Crystals that contain zinc, calculated volume per atom and lattice thermal conductivity at 300 K

This table gives 9 crystals that contain zinc with their volume per atom and lattice thermal conductivity at 300 K, calculated in the unnamed plane-wave code with PBEsol.

| crystal | structure | volume per atom (Å³) | lattice thermal conductivity at 300 K (W/(m K)) |
|---|---|---|---|
| Zn8SO7 | P3m1 | 12.5 | 18.6 |
| ZnCd5Te6 | P3m1 | 33.1 | 4.1 |
| Zn3CdS4 | P-4m2 | 20.5 | 13.5 |
| ZnCdHgTe3 | Imm2 | 32.1 | 1.9 |
| Zn2CdSe3 | P3m1 | 24.2 | 5.3 |
| Cu2ZnSnS4 | I-42m | 19.4 | 13.3 |
| Zn3Be2SeS4 | I-4m2 | 17.7 | 24.2 |
| Zn2CdSe3 | Imm2 | 24.1 | 7.6 |
| MgZn2Te3 | Cmc2_1 | 29.6 | 7.1 |

A larger volume per atom generally goes with a lower lattice thermal conductivity at 300 K here, though not in every case. ZnCd5Te6 and ZnCdHgTe3 go against this: ZnCd5Te6 has the larger volume per atom (33.1 Å³ against 32.1 Å³) but the higher lattice thermal conductivity at 300 K (4.1 W/(m K) against 1.9 W/(m K)). Lattice thermal conductivity at 300 K averages 17.4 W/(m K) over the 4 crystals that contain sulfur and 5.2 W/(m K) over the remaining ones.